Density and mean nearest-neighbour distance for a set of crystals of two elements

For 9 crystals of two elements, the density and mean nearest-neighbour distance were calculated with rev-vdW-DF2 using VASP. The results are given below. The column of mean atomic mass follows from composition alone.

| crystal | structure | density (g/cm³) | mean atomic mass (u) | mean nearest-neighbour distance (Å) |
|---|---|---|---|---|
| NaCl | rock salt | 2.2 | 29.2 | 2.802 |
| SiC | NiAs type | 3.9 | 20.0 | 2.038 |
| TiH2 | rutile | 3.4 | 16.6 | 1.810 |
| WS3 | P6/mmm | 4.2 | 70.0 | 2.339 |
| CO | rock salt | 3.0 | 14.0 | 1.983 |
| TlI | CsCl type | 7.4 | 165.6 | 3.638 |
| BiP5 | Cm | 4.7 | 60.6 | 2.321 |
| NiB | Cmcm | 7.2 | 34.8 | 1.938 |
| Zr3N | P6_322 | 6.6 | 71.9 | 2.259 |

Of the crystals listed, TlI has the highest density (7.4 g/cm³) and NaCl the lowest density (2.2 g/cm³). As a rule, though with exceptions, the crystals with a higher density also have a higher mean atomic mass. The tendency does not hold for TiH2 and NaCl. The density of TiH2 is higher, 3.4 g/cm³ against 2.2 g/cm³, but its mean atomic mass, 16.6 u, is lower than that of NaCl, 29.2 u. The lower density of NaCl compared with TiH2, despite its heavier atoms, follows from the larger volume per atom: 22.01 Å³ for NaCl and 8.08 Å³ for TiH2.